**Calculated band gap and surface energy of films with (110) faces**

Collected here are the band gap and surface energy of 14 films with (110) faces, as obtained from r2SCAN calculations in GPAW 26.7.0.

```
crystal       crystal structure    film  band gap (eV)  surface energy (J/m²)
SrTe(110)             rock salt  11.9 Å           1.82                  0.659
CsCl(110)             CsCl type   5.6 Å           5.13                  0.178
Mg2Ge(110)         antifluorite  11.2 Å           0.48                  0.896
InSb(110)           zinc blende   7.0 Å           0.45                  0.477
NiRu(110)                P4/mmm   5.4 Å           0.00                  2.771
H4BrN(110)                P-43m   5.6 Å           4.45                  0.200
VWSi4(110)                 C2/m   8.8 Å           0.00                  2.319
Al3Ru2(110)              I4/mmm   8.7 Å           0.00                  2.162
Zr2Cu(110)               I4/mmm   9.0 Å           0.00                  1.863
GeO2(110)                 I-42d   9.0 Å           2.93                  1.637
Rb2SiF6(110)              Fm-3m   6.1 Å           7.63                  0.195
TiNbRu2(110)            Heusler   6.6 Å           0.00                  2.307
YPtBi(110)         half-Heusler   7.2 Å           0.00                  1.122
MgGeP2(110)               I-42d   4.1 Å           1.63                  0.696
```

At one end of the range lies NiRu(110), with a surface energy of 2.771 J/m². At the other lies CsCl(110), with 0.178 J/m². Where the band gap is larger, the surface energy is mostly lower.

Against this trend, GeO2(110) has a larger band gap than InSb(110) (2.93 eV and 0.45 eV), but a surface energy that is higher, 1.637 J/m² as opposed to 0.477 J/m². Averaged over the 3 crystals that contain ruthenium, the surface energy is 2.413 J/m². For the remaining crystals the mean is 0.931 J/m².